This table holds Poisson's ratio and minimum direct gap for 6 crystals that contain oxygen. The calculations used LAK as implemented in VASP.

| crystal | Poisson's ratio | minimum direct gap (eV) |
|---|---|---|
| ZnO (rock salt) | 0.325 | 2.92 |
| ZrGeO3 (cubic perovskite) | 0.308 | 2.18 |
| RbAlO2 (Fd-3m) | 0.299 | 4.28 |
| HfSi2GeO8 (Immm) | 0.271 | 3.34 |
| BeTeO4 (I-4) | 0.205 | 3.81 |
| MgO (rock salt) | 0.182 | 5.95 |

Where the Poisson's ratio is higher, the minimum direct gap is usually smaller. ZnO is an exception. Its Poisson's ratio is higher than that of ZrGeO3 (0.325 against 0.308), but its minimum direct gap is larger (2.92 eV against 2.18 eV). Of all crystals here, ZnO has the highest Poisson's ratio (0.325) and MgO the lowest Poisson's ratio (0.182).